This table collects calculated minimum direct gaps for 8 crystals that contain indium. The calculations were carried out in GPAW with MS2. Before these calculations, the structures were relaxed using a different method, LDA. It should be said that the mean atomic mass is taken from the formula and is not an output of the calculations.

```json
[
  {"crystal": "GaInSbAs", "structure": "P3m1", "minimum direct gap (eV)": 0.19, "mean atomic mass (u)": 95},
  {"crystal": "Al2GaInSe6", "structure": "Cm", "minimum direct gap (eV)": 1.85, "mean atomic mass (u)": 71},
  {"crystal": "YScInN3", "structure": "Imm2", "minimum direct gap (eV)": 1.87, "mean atomic mass (u)": 48},
  {"crystal": "ScAlInN3", "structure": "P3m1", "minimum direct gap (eV)": 2.66, "mean atomic mass (u)": 38},
  {"crystal": "Ga3InO6", "structure": "R3", "minimum direct gap (eV)": 2.72, "mean atomic mass (u)": 42},
  {"crystal": "GaInAsP", "structure": "P3m1", "minimum direct gap (eV)": 0.88, "mean atomic mass (u)": 73},
  {"crystal": "In3AsP2", "structure": "I-4m2", "minimum direct gap (eV)": 0.81, "mean atomic mass (u)": 80},
  {"crystal": "Al2GaInS6", "structure": "Cm", "minimum direct gap (eV)": 2.81, "mean atomic mass (u)": 43}
]
```

On the whole, crystals with a larger minimum direct gap have a lower mean atomic mass, although the pattern is not perfect. Al2GaInS6 and ScAlInN3 are a case where the tendency fails, since Al2GaInS6 has the larger minimum direct gap (2.81 eV compared with 2.66 eV) but a mean atomic mass that is higher (43 u compared with 38 u).

Although the minimum direct gap of Al2GaInSe6 (1.85 eV) is very close to that of YScInN3 (1.87 eV), the mean atomic mass is quite different: 71 u against 48 u. Averaged over the 3 crystals that contain arsenic, the minimum direct gap is 0.63 eV, compared with 2.38 eV for the rest.